This table covers 7 antimony-doped crystals that contain oxygen. Their distance to the site's neighbours and change in volume per atom come from PBEsol calculations run in VASP.

```
crystal,crystal structure,defect,mean distance to neighbours (Å),change in volume (%)
Ca6GeSnO2,Fm-3m,"Sb-doped, cell of 40 atoms",3.4104,0.7
Al2O3,R-3c,"Sb-doped, cell of 40 atoms",2.2026,4.1
CoRh2O4,spinel,"Sb-doped, cell of 28 atoms",2.1330,4.4
Si3GeO8,R-3,"Sb-doped, cell of 24 atoms",2.1002,7.7
HfNbO4,P-4m2,"Sb-doped, cell of 24 atoms",2.3565,4.1
Mg2SiO4,spinel,"Sb-doped, cell of 28 atoms",1.9922,6.3
Zn4GeSnO8,F-43m,"Sb-doped, cell of 28 atoms",2.2313,6.3
```

Where the change in volume per atom is larger, the distance to the site's neighbours is usually smaller. The tendency fails for Sb-doped Zn4GeSnO8 and Sb-doped CoRh2O4. Although Sb-doped Zn4GeSnO8 has the larger change in volume per atom, 6.3 % against 4.4 %, its distance to the site's neighbours of 2.2313 Å is larger than the 2.1330 Å of Sb-doped CoRh2O4.